Distance to the site's neighbours, change in volume per atom and substitution energy for point defects in crystals that contain ruthenium

The distance to the site's neighbours, change in volume per atom and substitution energy given here for 9 point defects in crystals that contain ruthenium come from SevenNet-l3i5 calculations in SevenNet.

```
crystal     crystal structure                      defect  mean distance to neighbours (Å)  change in volume (%)  substitution energy (eV)
AlRu                CsCl type  In-doped, cell of 32 atoms                           2.7016                 1.788                     2.148
TaRuSb           half-Heusler   V-doped, cell of 24 atoms                           2.6975                -0.475                     0.246
NbAlRu2               Heusler  Ti-doped, cell of 32 atoms                           2.6412                -0.676                    -0.719
NiRuSi                     Pm  Mn-doped, cell of 24 atoms                           2.6374                 0.570                     0.241
Al2CoRu               Heusler  Sn-doped, cell of 32 atoms                           2.6135                 1.687                     1.879
Co3RuSi3Ge                 R3  Fe-doped, cell of 32 atoms                           2.5781                -0.906                     0.131
Co2NiRuSi8             P4/mmm  Zn-doped, cell of 24 atoms                           2.5397                 3.576                     2.141
BaRuO3                   R-3m   S-doped, cell of 30 atoms                           2.3671                 2.331                     2.103
LaAl2Ru2B              P4/mmm  Co-doped, cell of 24 atoms                           2.0390                -1.222                     0.413
```

The distance to the site's neighbours and the substitution energy show no clear relation in this table. The distance to the site's neighbours ranges from 2.0390 Å for Co-doped LaAl2Ru2B to 2.7016 Å for In-doped AlRu. The distance to the site's neighbours of In-doped AlRu (2.7016 Å) nearly matches that of V-doped TaRuSb (2.6975 Å), while the substitution energy differs clearly, 2.148 eV against 0.246 eV.

Each defect is neutral, and its energy is for exchange of atoms with the pure elements.